Listed below are 12 crystals that contain selenium with their densities of states near the Fermi level, as obtained from LDA calculations in GPAW 26.7.0. The crystal structures were relaxed beforehand with r2SCAN+D3(BJ). Mean atomic mass: obtained from the formula, not computed.

| crystal | structure | DOS within 0.2 eV of the Fermi level (states/eV per atom) | mean atomic mass (u) |
|---|---|---|---|
| TaAlSe4 | P-6m2 | 1.03 | 87.30 |
| ReMoSe2S2 | P3m1 | 0.60 | 84.04 |
| VSnSe2S2 | Pm | 0.50 | 65.29 |
| VPt2Te3Se3 | P3m1 | 0.45 | 117.87 |
| GeSe2 | R-3m | 0.44 | 76.86 |
| TaWSe2S2 | P3m1 | 0.43 | 97.81 |
| TiSe2 | R-3m | 0.31 | 68.60 |
| TiSeS | P-3m1 | 0.29 | 52.97 |
| TiPtTe2Se2 | Cm | 0.25 | 109.35 |
| HfTeSe | P-3m1 | 0.20 | 128.35 |
| ZrTeSe2 | Pm | 0.18 | 94.19 |
| GeSeS | P2/m | 0.15 | 61.22 |

The data give no consistent trend of mean atomic mass with density of states near the Fermi level.